The Young's modulus and elastic constant C12 given here for 7 crystals that contain calcium were obtained by calculation, with PBE as the method and the unnamed code as the code.

<table>
<tr><th>crystal</th><th>structure</th><th>Young's modulus (GPa)</th><th>C12 (GPa)</th></tr>
<tr><td>CaMgGe</td><td>half-Heusler</td><td>69.2</td><td>15</td></tr>
<tr><td>Ca4BiPO</td><td>I4mm</td><td>82.9</td><td>29</td></tr>
<tr><td>BaSrCa2N2Cl2</td><td>R3m</td><td>70.0</td><td>33</td></tr>
<tr><td>CaPd5</td><td>P6/mmm</td><td>132.9</td><td>80</td></tr>
<tr><td>SrCaNb2O6</td><td>P4/mmm</td><td>194.1</td><td>85</td></tr>
<tr><td>CaNbO3</td><td>cubic perovskite</td><td>170.7</td><td>91</td></tr>
<tr><td>CaTiO3</td><td>cubic perovskite</td><td>260.5</td><td>98</td></tr>
</table>

The highest Young's modulus in this set belongs to CaTiO3 (260.5 GPa), and the lowest Young's modulus belongs to CaMgGe (69.2 GPa). As a broad tendency, the crystals with a higher elastic constant C12 are also the ones with a higher Young's modulus, though not in every case.

The comparison between BaSrCa2N2Cl2 and Ca4BiPO departs from this pattern, since BaSrCa2N2Cl2 has the higher elastic constant C12, 33 GPa against 29 GPa, while its Young's modulus is lower, 70.0 GPa against 82.9 GPa. A mean Young's modulus of 177.1 GPa is found for the 4 crystals that contain oxygen, and one of 90.7 GPa for the remaining crystals.